The density and volume per atom of 10 crystals of space group Fm-3m were computed at the SevenNet-l3i5 level with SevenNet. The table below collects the results. The mean atomic mass required no calculation. It was determined from the formula of each crystal.

```
crystal    density (g/cm³)  volume per atom (Å³)  mean atomic mass (u)
Rb3Sb                3.521                  44.6                    95
Y6AlGaC2             4.667                  23.3                    65
Sr2TiMoO6            5.347                  12.9                    42
K3Sb                 2.512                  39.5                    60
NaLaSn2O6            6.090                  13.5                    50
Sr2HfSnO6            6.723                  14.0                    57
Ba2CaMoO6            5.475                  15.4                    51
La2TiCoS6            4.846                  19.8                    58
Rb2NaCrF6            3.789                  15.8                    36
Na3Sb                2.938                  27.0                    48
```

Rb3Sb had the largest volume per atom in the table (44.6 Å³), and Sr2TiMoO6 had the smallest volume per atom (12.9 Å³). As a tendency, the density was lower for crystals with a larger volume per atom. One exception was Sr2HfSnO6: its volume per atom was larger than that of Sr2TiMoO6 (14.0 Å³ against 12.9 Å³), yet its density was higher (6.723 g/cm³ against 5.347 g/cm³). The mean atomic mass explained why Sr2HfSnO6 was denser than Sr2TiMoO6 in spite of its larger volume per atom. It was 57 u for Sr2HfSnO6 and only 42 u for Sr2TiMoO6. For Na3Sb 27.0 Å³, K3Sb 39.5 Å³, Rb3Sb 44.6 Å³, in which one element moved down its group, the volume per atom went up at every step. The mean volume per atom was 37.0 Å³ for the 3 crystals that contain antimony, and 16.4 Å³ for the rest.